The table below gives the density of states near the Fermi level and volume per atom of 12 crystals of space group P4/mmm, all calculated with LDA in GPAW 26.7.0.

| crystal | DOS within 0.2 eV of the Fermi level (states/eV per atom) | volume per atom (Å³) |
|---|---|---|
| Al3Cu2Ir | 0.3 | 12.721 |
| LiBi | 0.3 | 22.435 |
| TaRu | 1.0 | 15.139 |
| HfTiB2 | 0.6 | 12.344 |
| LiSb | 0.3 | 20.381 |
| Nb2RuMo | 0.5 | 15.494 |
| TaAu | 0.7 | 16.706 |
| TiTaN2 | 0.4 | 9.714 |
| PdPt | 1.8 | 14.412 |
| TiAl5Ir | 0.4 | 15.684 |
| HfTaB2 | 0.3 | 12.412 |
| TiCrPb2O6 | 0.3 | 11.295 |

In this table the largest volume per atom belongs to LiBi (22.435 Å³) and the smallest to TiTaN2 (9.714 Å³). Within this set, knowing the volume per atom of a crystal says little about its density of states near the Fermi level.